## Volume per atom and density in a set of crystals that contain carbon

This table collects calculated volume per atom and density for 8 crystals that contain carbon, obtained with PBEsol in Quantum ESPRESSO 7.5.

```
crystal            volume per atom (Å³)  density (g/cm³)
Ru3CN2 (Amm2)                      10.3             9.22
Zr2Ti5C3N4 (R3m)                   10.3             5.90
Ti3Ta2NbC6 (P2/m)                  10.5             8.88
HfSi3C4 (R3m)                      11.6             5.54
Ti3Nb3C4 (P-3m1)                   12.5             6.24
Si2Ge2C (R3m)                      16.9             4.19
Si7C (I-42m)                       17.0             2.54
Na2Zn2TeC (Pmm2)                   20.7             4.22
```

- The density and the volume per atom tend to move in opposite directions: a higher density usually goes with a smaller volume per atom.
- Ti3Ta2NbC6 goes against this tendency: its density is higher than that of Zr2Ti5C3N4 (8.88 g/cm³ against 5.90 g/cm³), yet its volume per atom is larger (10.5 Å³ against 10.3 Å³).
- The higher density of Ti3Ta2NbC6 compared with Zr2Ti5C3N4 comes from its heavier atoms. They weigh 55.9 u on average, against 36.7 u, which more than makes up for the larger volume per atom.
- For the 3 crystals that contain titanium, the mean volume per atom comes to 11.1 Å³. The remaining crystals have a mean of 15.3 Å³.